**The work function and density of states near the Fermi level of films with (001) faces**

The following table holds the work function and density of states near the Fermi level of 10 films with (001) faces. Each value was obtained from an r2SCAN calculation in VASP. The crystal structures had been relaxed beforehand with a different method, PBEsol.

| crystal | crystal structure | film | work function (eV) | DOS within 0.2 eV of the Fermi level (states/eV per atom) |
|---|---|---|---|---|
| RhRu2(001) | Cmcm | 6.4 Å | 5.103 | 1.32 |
| TiAlSi(001) | – | 7 Å, Al at the surface | 4.501 | 0.76 |
| Ti2Si3Ge(001) | P2/c | 4.3 Å | 3.899 | 0.67 |
| TiNiSi2(001) | Pmmn | 9.7 Å | 3.558 | 0.57 |
| Al5Co(001) | P2/m | 6.5 Å | 4.140 | 0.57 |
| MgAl2Cu(001) | Cmcm | 7.1 Å | 4.079 | 0.49 |
| NiSi(001) | Pnma | 8.3 Å | 4.456 | 0.44 |
| Ti2NbN3(001) | Immm | 13.6 Å | 3.351 | 0.40 |
| Zr3CN2(001) | I4/mmm | 13.8 Å | 2.270 | 0.26 |
| Hf2TiC3(001) | Immm | 9.6 Å | 3.247 | 0.21 |

Of all crystals in the table, RhRu2(001) has the largest work function, at 5.103 eV. The smallest work function belongs to Zr3CN2(001), at 2.270 eV. Where the density of states near the Fermi level is higher, the work function is usually larger too. One exception is Ti2Si3Ge(001). Its density of states near the Fermi level of 0.67 states/eV per atom exceeds the 0.44 states/eV per atom of NiSi(001), but its work function (3.899 eV) is smaller than that of NiSi(001) (4.456 eV).